Calculated minimum direct gaps of crystals that contain nitrogen

The table lists the minimum direct gaps of 13 crystals that contain nitrogen, calculated with PBE in SIESTA. The crystal structures were relaxed beforehand with r2SCAN. The mean atomic mass column is derived from the formula, not from the calculations.

```
crystal	structure	mean atomic mass (u)	minimum direct gap (eV)
AlBN2	Cm	16	2.8
Sc2AlIn2N5	C2/m	42	1.6
HfGe5N8	I-4	47	1.5
YScAlN3	Imm2	34	1.1
Si5PbN8	R-3m	33	1.1
B4PN3	Cm	15	1.1
Lu2Sc2Ga2InN7	Imm2	57	1.0
YSc2In2N5	Imm2	48	1.0
Sc4InBN6	P3m1	32	1.0
YN	rock salt	51	0.6
YScGa2N4	P4mm	41	0.5
YSc2AlN4	I4/mmm	33	0.3
ScAlN2	P4/nmm	25	0.2
```

The minimum direct gap shows no obvious dependence on the mean atomic mass across the table.